# Table of longitudinal speed of sound and bulk modulus, crystals of space group P1

The table holds calculated longitudinal speed of sound and bulk modulus of 12 crystals of space group P1. Method: SevenNet-l3i5. Program: SevenNet 0.13.0.

| crystal | longitudinal speed of sound (km/s) | bulk modulus (GPa) |
|---|---|---|
| Si4GeSnN8 | 8.9 | 214.35 |
| ZrHfTi2N4O2 | 6.9 | 200.88 |
| Mg4Hf2SiGeN8 | 6.4 | 140.75 |
| HfSiGe2N4O2 | 5.3 | 78.69 |
| Al3GaPb2O8 | 4.4 | 62.39 |
| NaLi3B4O8 | 6.4 | 51.17 |
| AlGa3In2Sb3As3 | 3.9 | 47.70 |
| AlAgTeS | 3.8 | 45.91 |
| La9Pd5Pt | 2.6 | 44.74 |
| Cd2Ge2Bi2AsP | 2.8 | 36.78 |
| Ba2AsPBr2 | 3.2 | 31.48 |
| TiGe2S2O4 | 3.9 | 25.10 |

Si4GeSnN8 has the highest longitudinal speed of sound in the table, 8.9 km/s. The lowest longitudinal speed of sound belongs to La9Pd5Pt, with 2.6 km/s. Sorted by longitudinal speed of sound, the crystals show a mostly rising bulk modulus. A crystal with a higher longitudinal speed of sound usually has a higher bulk modulus. TiGe2S2O4 and La9Pd5Pt break the trend. The longitudinal speed of sound is higher for TiGe2S2O4 (3.9 km/s) than for La9Pd5Pt (2.6 km/s). The bulk modulus is lower for TiGe2S2O4 (25.10 GPa) than for La9Pd5Pt (44.74 GPa). The mean longitudinal speed of sound is 6.9 km/s for the 4 crystals that contain nitrogen. It is 3.9 km/s for the rest. Limitation: the calculations do not establish that each crystal can be made. Some are purely hypothetical.